# Germanium-doped crystals: distance to the site's neighbours and change in volume per atom

The distance to the site's neighbours and change in volume per atom given here for 11 germanium-doped crystals are computed values. They come from PBE+D3(BJ) calculations carried out with GPAW 26.7.0.

| crystal | crystal structure | defect | mean distance to neighbours (Å) | change in volume (%) |
|---|---|---|---|---|
| Ga2TeSe | P-6m2 | Ge-doped, cell of 32 atoms | 2.624 | -0.4 |
| Ga3InTeSe3 | P1 | Ge-doped, cell of 32 atoms | 2.561 | 0.6 |
| In2SeS | P-6m2 | Ge-doped, cell of 32 atoms | 2.595 | -0.5 |
| As4P | Cm | Ge-doped, cell of 30 atoms | 2.530 | -0.4 |
| InBrO | Pmmn | Ge-doped, cell of 24 atoms | 2.023 | -0.8 |
| Ga4Se3S | P3m1 | Ge-doped, −2.4% biaxial strain in the (0001) plane, cell of 32 atoms | 2.518 | 0.1 |
| GaInSeS | P-6m2 | Ge-doped, cell of 32 atoms | 2.543 | 0.5 |
| InSe | P-6m2 | Ge-doped, +1.5% biaxial strain in the (0001) plane, cell of 32 atoms | 2.620 | -0.5 |
| VSbS4 | P-6m2 | Ge-doped, cell of 24 atoms | 2.480 | -4.1 |
| As2S3 | C2/m | Ge-doped, cell of 30 atoms | 2.524 | -0.5 |
| GaS | P6_3/mmc | Ge-doped, −2.25% biaxial strain in the (0001) plane, cell of 32 atoms | 2.420 | 0.0 |

The distance to the site's neighbours of Ge-doped Ga2TeSe is the largest in this set, at 2.624 Å. At the other end, Ge-doped InBrO has a distance to the site's neighbours of 2.023 Å. No clear trend links the change in volume per atom to the distance to the site's neighbours here. The 6 crystals that contain selenium have a mean distance to the site's neighbours of 2.577 Å. For the others, the mean is 2.395 Å.